In the table, 15 crystals of space group Cm are given with their formation energy, volume per atom and density, which were obtained from PET-OMat-S calculations in UPET.

| crystal | formation energy (eV/atom) | volume per atom (Å³) | density (g/cm³) |
|---|---|---|---|
| ZnCdSn3Se5 | -0.434 | 26.146 | 5.9 |
| Ge3C | 0.449 | 17.491 | 5.5 |
| Si5Ge4C5 | 0.456 | 13.846 | 4.2 |
| Ge2TeSe | -0.153 | 26.250 | 5.6 |
| Zn6Se5S | -0.726 | 23.020 | 4.9 |
| SiGe7 | 0.008 | 23.416 | 4.8 |
| AlIn3As4 | -0.288 | 27.962 | 5.0 |
| Bi3SbTe5Se | -0.223 | 36.004 | 6.8 |
| Sc2GaInN4 | -0.871 | 11.585 | 5.9 |
| Al8GaInAs10 | -0.435 | 24.106 | 4.0 |
| GaInN2 | -0.190 | 13.763 | 6.4 |
| TaSi4Ge5 | 0.292 | 22.931 | 4.8 |
| GaAgHg2Se3S | -0.319 | 27.247 | 6.5 |
| NiPdPt2Ir4Si8 | -0.662 | 14.519 | 11.1 |
| ZrNb3C2 | -0.518 | 14.928 | 7.3 |

Between volume per atom and formation energy, no clear connection can be made out for these crystals. The volume per atom of Bi3SbTe5Se, 36.004 Å³, is the largest value in the table. At the other end, 11.585 Å³ is obtained for Sc2GaInN4.